## Table of bulk modulus, Young's modulus and mean nearest-neighbour distance for crystals that contain tungsten

The table lists the bulk modulus, Young's modulus and mean nearest-neighbour distance of 17 crystals that contain tungsten, calculated with MACE-MPA-0 in MACE. No calculation is involved in the mean atomic mass, which follows from the composition given by the formula.

| crystal | bulk modulus (GPa) | Young's modulus (GPa) | mean nearest-neighbour distance (Å) | mean atomic mass (u) |
|---|---|---|---|---|
| Ba2WTeO8 (I-4) | 58 | 64 | 1.993 | 59.5 |
| MgZnW2O8 (P2) | 131 | 157 | 1.917 | 48.8 |
| MnFeW2Si4 (Pmc2_1) | 155 | 174 | 2.389 | 73.9 |
| Ta2Al9W (Fmmm) | 161 | 257 | 2.641 | 65.7 |
| ZrWSi (Ima2) | 190 | 264 | 2.633 | 101.0 |
| TiCo4W (P-6m2) | 197 | 197 | 2.463 | 77.9 |
| NbWSi2 (Pmc2_1) | 207 | 191 | 2.505 | 83.2 |
| FeCo2WP2 (Pmn2_1) | 209 | 250 | 2.234 | 69.9 |
| CoPtW2P2 (Pmn2_1) | 251 | 108 | 2.256 | 113.9 |
| Zr3HfW2N6 (P-3m1) | 258 | 270 | 2.244 | 75.3 |
| Nb2WMo (Pmm2) | 259 | 219 | 2.775 | 116.4 |
| Ta3CoW2Mo3 (R3) | 262 | 242 | 2.726 | 139.7 |
| TiWC (P3m1) | 262 | 292 | 2.107 | 81.2 |
| Mn3W3B4 (Amm2) | 274 | 398 | 2.100 | 76.0 |
| W3MoSi8 (C2/m) | 295 | 480 | 2.609 | 72.7 |
| TaNbW4 (Cmme) | 320 | 308 | 2.751 | 168.2 |
| Ta2V2WC5 (R-3m) | 346 | 436 | 2.151 | 70.8 |

The bulk modulus ranges from 58 GPa for Ba2WTeO8 to 346 GPa for Ta2V2WC5. Crystals with a higher Young's modulus tend to have a higher bulk modulus. Compare Ta2Al9W (Young's modulus 257 GPa, bulk modulus 161 GPa) with CoPtW2P2 (Young's modulus 108 GPa, bulk modulus 251 GPa). The Young's modulus is higher for Ta2Al9W, but the bulk modulus is lower, contrary to the tendency.